For 10 crystals of space group R3m that contain phosphorus, formation energy, band gap and lattice parameter a were calculated with SIESTA 5.4.2 at the WC level, and the results are collected below. The mean atomic mass is not a calculated result but follows from the formula.

| crystal | formation energy (eV/atom) | band gap (eV) | mean atomic mass (u) | a (Å) |
|---|---|---|---|---|
| InBP2 | 0.13 | 0.00 | 46.89 | 3.6584 |
| AlIn6As3P4 | -0.23 | 0.24 | 76.04 | 4.1956 |
| GaIn3P4 | -0.22 | 0.47 | 67.26 | 4.1072 |
| B5Sb2P3 | 0.02 | 0.25 | 39.05 | 3.4282 |
| AlGa6As3P4 | -0.39 | 0.96 | 56.71 | 3.9394 |
| Ga3In2Sb4P | -0.07 | 0.00 | 95.68 | 4.3767 |
| In2AsP | -0.20 | 0.00 | 83.88 | 4.2588 |
| Ga2AsP | -0.35 | 0.91 | 61.34 | 3.9526 |
| ZnAlPSe | -0.59 | 2.09 | 50.58 | 3.9394 |
| Ga5Sb2P3 | -0.21 | 0.00 | 68.51 | 4.0675 |

Of the crystals listed, 3 contain aluminium. Their mean band gap is 1.10 eV, while the remaining ones average 0.23 eV. Crystals with a larger band gap mostly have a lower formation energy, though not in every case. For B5Sb2P3 and Ga5Sb2P3, things go the other way: B5Sb2P3 leads in band gap with 0.25 eV against 0.00 eV, but its formation energy is higher, at 0.02 eV/atom compared with -0.21 eV/atom.